## Crystals that contain antimony: formation energy, mean nearest-neighbour distance and density

This record gives calculated formation energy, mean nearest-neighbour distance and density for 7 crystals that contain antimony. The calculations were run in VASP with SOGGA. No calculation was needed for the mean atomic mass, which followed from the formula.

```
crystal       structure  formation energy (eV/atom)  mean nearest-neighbour distance (Å)  mean atomic mass (u)  density (g/cm³)
Ba2Ca2BiSbS        I4mm                     −1.3365                                2.978                 102.5             4.95
Al3GaIn2Sb6        P3m1                     −0.0114                                2.683                  92.6             5.03
In3AgSbAsSe2       Pmm2                     −0.1814                                2.639                 100.9             5.78
In3AgSbAsSe2         Pm                     −0.1820                                2.631                 100.9             5.78
In3AgSb2Se2       P-4m2                     −0.1440                                2.687                 106.7             5.80
Ga2SbAsN2          P3m1                      0.1762                                2.133                  60.7             5.97
ScHfSb           P4/nmm                     −0.7286                                2.914                 115.1             8.69
```

The mean atomic mass did not follow the density in any evident way. The highest density in the table belonged to ScHfSb, at 8.69 g/cm³, and the lowest to Ba2Ca2BiSbS, at 4.95 g/cm³. The results said nothing about whether all of these crystals could be made. Several were purely hypothetical.